Listed here are 12 point defects in crystals that contain silicon with their maximum shift of a host atom and outward shift of the neighbours. The values come from calculations with MACE-MPA-0, run in MACE 0.3.16.

```
crystal    crystal structure                                                                  defect  max. shift of a host atom (Å)  mean outward shift of neighbours (Å)
Si3SnO8                 C2/m                     O vacancy (next to 2 Si and 1 Sn), cell of 47 atoms                          0.354                                   0.0
TiSiO4                    P2                              Ti vacancy (site 2 of 2), cell of 35 atoms                          0.878                                  -0.2
CaSi2                   R-3m  Si vacancy, −1.2% biaxial strain in the (0001) plane, cell of 47 atoms                          0.185                                  -0.2
Mg2SiGeO6                 R3                                     Ge-on-Si antisite, cell of 40 atoms                          0.102                                   0.1
SiGe5N8                 R-3m                              Ge vacancy (6-fold site), cell of 27 atoms                          0.123                                   0.1
SiGeO4                    P1                               O vacancy (site 2 of 8), cell of 23 atoms                          0.537                                  -0.2
Pd6Si2Ge                  P3                              Si vacancy (site 2 of 2), cell of 26 atoms                          0.155                                   0.0
Si3Sn                  P-4m2                                     Si-on-Sn antisite, cell of 32 atoms                          0.178                                  -0.2
Si2Ge                   C2/m                              Si vacancy (site 3 of 4), cell of 23 atoms                          0.449                                  -0.3
Li2SiO3               Cmc2_1                               O vacancy (2-fold site), cell of 35 atoms                          0.298                                  -0.2
Si3Ge6Sn                 R3m                       Sn-on-Ge antisite (site 6 of 6), cell of 30 atoms                          0.183                                   0.1
SiGeSn                  P3m1             Si-on-Sn antisite (next to 1 Ge and 3 Si), cell of 24 atoms                          0.193                                  -0.2
```

- In this set the maximum shift of a host atom is largest for the Ti vacancy in TiSiO4 (0.878 Å) and smallest for the Ge-on-Si antisite in Mg2SiGeO6 (0.102 Å).
- In most cases, a crystal whose maximum shift of a host atom is larger has a smaller outward shift of the neighbours.
- Compared with the Si-on-Sn antisite in Si3Sn, the O vacancy in Si3SnO8 has a larger maximum shift of a host atom, 0.354 Å against 0.178 Å. Even so, its outward shift of the neighbours of 0.0 Å is larger than that of the Si-on-Sn antisite in Si3Sn, -0.2 Å.